The table lists the formation energy, lattice parameter c, minimum direct gap and volume per atom of 6 crystals of space group P2_1/c that contain chlorine. All values were calculated with PBEsol in VASP.

| crystal | formation energy (eV/atom) | c (Å) | minimum direct gap (eV) | volume per atom (Å³) |
|---|---|---|---|---|
| KAuCl4 | -0.9690 | 12.09 | 1.377 | 27.89 |
| NaAuCl4 | -0.8681 | 11.74 | 1.408 | 25.22 |
| RbAuCl4 | -0.9832 | 12.22 | 1.430 | 29.87 |
| K2TiCl6 | -1.8464 | 11.95 | 2.173 | 25.90 |
| K2SnCl6 | -1.5216 | 12.11 | 2.866 | 28.08 |
| K2TeCl6 | -1.3152 | 12.07 | 2.909 | 29.49 |

No crystal in the table has a lattice parameter c above that of RbAuCl4, which is 12.22 Å. None has a lattice parameter c below that of NaAuCl4, which is 11.74 Å. As a rule, a larger lattice parameter c goes with a larger volume per atom in this table. KAuCl4 and K2TeCl6 go against this tendency. The lattice parameter c of KAuCl4 is larger, at 12.09 Å against 12.07 Å. Yet its volume per atom is smaller, at 27.89 Å³ against 29.49 Å³.